Table of lattice parameter a and Debye temperature for crystals of space group F-43m that contain oxygen

The following values of lattice parameter a and Debye temperature for 7 crystals of space group F-43m that contain oxygen are calculated, not measured. The calculations used CHGNet 0.3.0 as implemented in the chgnet package.

| crystal | a (Å) | elastic Debye temperature (K) |
|---|---|---|
| NaLaTaAlO6 | 7.7784 | 502.4 |
| CdCo4HgO8 | 8.5117 | 234.0 |
| CoCuRh4O8 | 8.6227 | 303.8 |
| ZnCdCo4O8 | 8.3621 | 324.1 |
| CaCdCo4O8 | 8.5195 | 296.9 |
| NaLuCo4O8 | 8.4487 | 320.6 |
| TiZn4SiO8 | 8.4163 | 426.5 |

There is a broad tendency for the Debye temperature to fall as the lattice parameter a rises, with some exceptions. The tendency does not hold for CoCuRh4O8 and CdCo4HgO8. Although CoCuRh4O8 has a larger lattice parameter a (8.6227 Å, against 8.5117 Å for CdCo4HgO8), its Debye temperature of 303.8 K is higher than the 234.0 K of CdCo4HgO8.